# Computed mean nearest-neighbour distance and longitudinal speed of sound for a set of crystals of space group P3m1

We calculated the mean nearest-neighbour distance and longitudinal speed of sound of 15 crystals of space group P3m1 with PET-OMAD-S, using UPET, and the results are collected in the following table.

```
crystal     mean nearest-neighbour distance (Å)  longitudinal speed of sound (km/s)
CaGeBH                                   1.7231                               6.754
B3P2N                                    1.7677                              11.234
Al3PN2                                   1.9697                               8.832
NbGaC2                                   2.0173                               6.121
AlIn2N3                                  2.0281                               6.175
Al3In3P2N4                               2.0929                               6.063
HfMoAsC                                  2.3273                               5.546
ZrTa3Al2C2                               2.3484                               5.581
Zn3CdTeS3                                2.3859                               4.393
Zn4Te3Se                                 2.5575                               3.825
AlGa2Sb3                                 2.6489                               4.066
AlIn2Sb3                                 2.7395                               3.834
InAu2Pd                                  2.7571                               3.299
MgCd2Te3                                 2.8021                               3.245
Cd2HgTe3                                 2.8149                               2.930
```

The longitudinal speed of sound tends to be lower where the mean nearest-neighbour distance is larger, although the trend is not strict. One departure from the trend involves B3P2N and CaGeBH: B3P2N has the larger mean nearest-neighbour distance of the two (1.7677 Å versus 1.7231 Å) but the higher longitudinal speed of sound (11.234 km/s versus 6.754 km/s). Separating the 3 crystals that contain phosphorus from the others gives mean values of the longitudinal speed of sound of 8.710 km/s and 4.647 km/s, respectively. The longitudinal speed of sound is highest for B3P2N (11.234 km/s) and lowest for Cd2HgTe3 (2.930 km/s).